Tabulated density, formation energy and volume per atom for crystals that contain nitrogen

For 11 crystals that contain nitrogen, the density, formation energy and volume per atom were computed with VASP using PBE+D3(BJ). The values are collected in the table below. Only the mean atomic mass is independent of the calculations. It is obtained from the formula of each crystal.

| crystal | structure | density (g/cm³) | formation energy (eV/atom) | volume per atom (Å³) | mean atomic mass (u) |
|---|---|---|---|---|---|
| LiSbNF | R3m | 4.7 | -1.1303 | 14.2 | 40.4 |
| LaVBr2N2 | Pmm2 | 5.0 | -1.1107 | 20.9 | 62.9 |
| NaAsNF | R3m | 4.2 | -0.9612 | 12.9 | 32.7 |
| ScB7N8 | Imm2 | 2.5 | -0.7211 | 9.5 | 14.5 |
| AlB7P2N6 | Pm | 2.2 | -0.6383 | 11.7 | 15.5 |
| ScAl2BN4 | Amm2 | 2.6 | -0.5356 | 13.4 | 20.7 |
| GaB7P4N4 | Pmm2 | 2.7 | -0.3231 | 12.4 | 20.3 |
| GaIn2As2N | I-4m2 | 5.8 | -0.0263 | 21.9 | 77.2 |
| In2IN | R3m | 6.0 | 0.0526 | 25.8 | 92.6 |
| Cs2Zn3N2O | P6/mmm | 3.6 | 0.0535 | 29.2 | 63.2 |
| InB5Sb3N3 | C2 | 4.3 | 0.2306 | 18.6 | 48.0 |

At the upper end of the volume per atom values stands Cs2Zn3N2O with 29.2 Å³. The lower end is held by ScB7N8, with 9.5 Å³. The table shows a general tendency for the volume per atom to rise with the mean atomic mass, even if individual crystals depart from it.

The tendency is not without exceptions. Thus NaAsNF has a higher mean atomic mass than ScAl2BN4 (32.7 u against 20.7 u), yet its volume per atom is smaller: 12.9 Å³ compared with 13.4 Å³. Between LaVBr2N2 and Cs2Zn3N2O, the mean atomic mass hardly differs (62.9 u compared with 63.2 u), while the volume per atom differs markedly (20.9 Å³ compared with 29.2 Å³).